Table of volume per atom and maximum zone-centre phonon frequency without LO shift for crystals of three elements

The table below lists the volume per atom and maximum zone-centre phonon frequency without LO shift of 6 crystals of three elements, calculated with HSE06 in VASP.

| crystal | volume per atom (Å³) | max. phonon at Γ, no LO shift (cm⁻¹) |
|---|---|---|
| TiPdSn (half-Heusler) | 19.3 | 223 |
| NbRuAs (half-Heusler) | 17.1 | 256 |
| AlAgSe2 (I-42d) | 24.7 | 363 |
| SrSiO3 (cubic perovskite) | 9.7 | 642 |
| InAsF6 (R-3) | 16.6 | 688 |
| AlBN2 (R3m) | 8.1 | 1049 |

Of all crystals in the table, AlAgSe2 has the largest volume per atom (24.7 Å³), and AlBN2 has the smallest volume per atom (8.1 Å³). The maximum zone-centre phonon frequency without LO shift and the volume per atom tend to move in opposite directions in this table, although not every pair of crystals follows the pattern. AlAgSe2 and TiPdSn go against this tendency. The maximum zone-centre phonon frequency without LO shift is 363 cm⁻¹ for AlAgSe2 and 223 cm⁻¹ for TiPdSn, so it is higher for AlAgSe2, but the volume per atom of AlAgSe2 is larger: 24.7 Å³ compared with 19.3 Å³.